**Summary of calculated Poisson's ratio, density, Young's modulus and volume per atom in crystals that contain lead**

We calculated the Poisson's ratio, density, Young's modulus and volume per atom of 9 crystals that contain lead with PET-OMat-S, using UPET, and collect the results here.

```
crystal,structure,Poisson's ratio,density (g/cm³),Young's modulus (GPa),volume per atom (Å³)
Li2La2Si2Pb,Cmc2_1,0.24,5.6,83.45,23.4
LaMnPb2,I4/mmm,0.28,9.1,61.91,27.7
GePbTeSe,P4/mmm,0.28,6.8,60.11,29.7
GePb3S4,P4/mmm,0.29,6.7,69.99,25.5
Co2SnPb3,Fmm2,0.30,11.4,76.10,20.8
SiGePb,C2/m,0.31,6.1,56.13,27.9
ZnPbSeS,R3m,0.34,6.0,37.48,26.7
CaMnPb2,I4/mmm,0.39,7.7,22.47,27.3
LaZn3SiPb,P6_3/mmc,0.41,7.2,30.98,21.8
```

The Poisson's ratio and the Young's modulus tend to move in opposite directions, so a higher Poisson's ratio usually comes with a lower Young's modulus. Compare Co2SnPb3 and GePbTeSe. The Poisson's ratio is higher for Co2SnPb3 (0.30 against 0.28), but the Young's modulus of Co2SnPb3 is higher (76.10 GPa against 60.11 GPa), contrary to the trend.